The table lists surface energy and mean nearest-neighbour distance for 10 films that contain tantalum, calculated with MACE-MPA-0+D3(BJ) in MACE.

| crystal | crystal structure | film | surface energy (J/m²) | mean nearest-neighbour distance (Å) |
|---|---|---|---|---|
| YTaO4(010) | P2/c | 5.4 Å | 0.83 | 1.95 |
| TaInO4(010) | P2/c | 17.4 Å | 1.08 | 1.97 |
| Li2TaNbO6(11-20) | R-3 | 7.7 Å | 1.39 | 1.94 |
| Sr2TaGaO6(100) | I4/m | 5.5 Å | 1.22 | 2.00 |
| TaAlO4(100) | C2/m | 5.8 Å | 0.86 | 1.85 |
| TaNbP2(010) | Pc | 14.1 Å | 2.83 | 2.46 |
| TaNO(001) | P2_1/c | 10.3 Å | 1.89 | 1.97 |
| Ba2YTaO6(110) | Fm-3m | 9.0 Å | 1.60 | 2.16 |
| Ta2As3P(010) | Cm | 5.0 Å | 2.10 | 2.50 |
| TaAs2(001) | C2/m | 13.5 Å | 2.34 | 2.59 |

The surface energy ranges from 0.83 J/m² for YTaO4(010) up to 2.83 J/m² for TaNbP2(010). The mean nearest-neighbour distance and the surface energy tend to rise together: a larger mean nearest-neighbour distance usually comes with a higher surface energy. The tendency does not hold for TaInO4(010) and Li2TaNbO6(11-20). The mean nearest-neighbour distance of TaInO4(010) is larger, at 1.97 Å against 1.94 Å, but its surface energy is lower: 1.08 J/m² against 1.39 J/m². For YTaO4(010) and TaNO(001) the mean nearest-neighbour distance is almost the same, 1.95 Å and 1.97 Å, but the surface energies differ clearly, at 0.83 J/m² and 1.89 J/m². For the 7 crystals that contain oxygen, the mean surface energy is 1.27 J/m². For all other crystals it is 2.42 J/m².